For 12 crystals that contain selenium, formation energy and volume per atom were calculated with PW91 in SIESTA 5.4.2 and are given in the table.

```
crystal    structure  formation energy (eV/atom)  volume per atom (Å³)
Pt2Te3Se          Pm                     −0.2727                 25.37
CdHgSeS          R3m                     −0.5319                 27.62
ZnIn2Se4        Aem2                     −0.6152                 27.98
In2CdSe4        Aem2                     −0.5926                 29.76
Cd2SeS          C2/m                     −0.5887                 22.02
Ta2NbWSe8       P2/m                     −0.4936                 22.11
MgSe        wurtzite                     −1.3399                 27.39
MgHg4SeS4        R3m                     −0.5563                 26.92
LiSbSe2       P2_1/m                     −0.6562                 24.99
Fe2TeSe        P-3m1                      0.0871                 18.44
Hf2Te3Se          Pm                     −0.9800                 31.42
Na4Au2SeC       Amm2                     −0.1592                 21.22
```

- In formation energy, the table spanned −1.3399 eV/atom (MgSe) to 0.0871 eV/atom (Fe2TeSe).
- On the whole, a higher formation energy went with a smaller volume per atom in this table.
- CdHgSeS and LiSbSe2 did not fit the tendency. CdHgSeS had the higher formation energy, −0.5319 eV/atom against −0.6562 eV/atom, and still the larger volume per atom, 27.62 Å³ against 24.99 Å³.
- A similar formation energy (−0.5926 eV/atom for In2CdSe4, −0.5887 eV/atom for Cd2SeS) did not mean a similar volume per atom, which came out as 29.76 Å³ and 22.02 Å³.